### Comparing surface energy and density of states near the Fermi level across films with (101) faces

Here we look at 8 films with (101) faces. Their surface energy and density of states near the Fermi level were calculated with PBEsol, using VASP, and are given in the table.

| crystal | crystal structure | film | surface energy (J/m²) | DOS within 0.2 eV of the Fermi level (states/eV per atom) |
|---|---|---|---|---|
| CuIr2(101) | I4/mcm | 5.3 Å | 1.9 | 1.2 |
| CoMo(101) | P4/mmm | 12.8 Å | 2.9 | 1.0 |
| Hf2Ge(101) | I4/mcm | 6.2 Å | 2.2 | 0.9 |
| KNi2Se2(101) | I4/mmm | 3.7 Å | 0.4 | 0.8 |
| ZrGeSb(101) | P4/nmm | 3.5 Å | 1.3 | 0.8 |
| HfWO4(101) | P4/mmm | 11.5 Å | 1.0 | 0.6 |
| Tl2Au(101) | I4/mcm | 8.9 Å | 0.4 | 0.4 |
| AgAu(101) | P4/mmm | 9.4 Å | 1.0 | 0.3 |

Most of the time, the crystals whose density of states near the Fermi level is higher are also the ones whose surface energy is higher. One case that goes against this is KNi2Se2(101) compared with AgAu(101). With a density of states near the Fermi level of 0.8 states/eV per atom against 0.3 states/eV per atom, KNi2Se2(101) has the higher density of states near the Fermi level, but its surface energy of 0.4 J/m² is lower than the 1.0 J/m² of AgAu(101).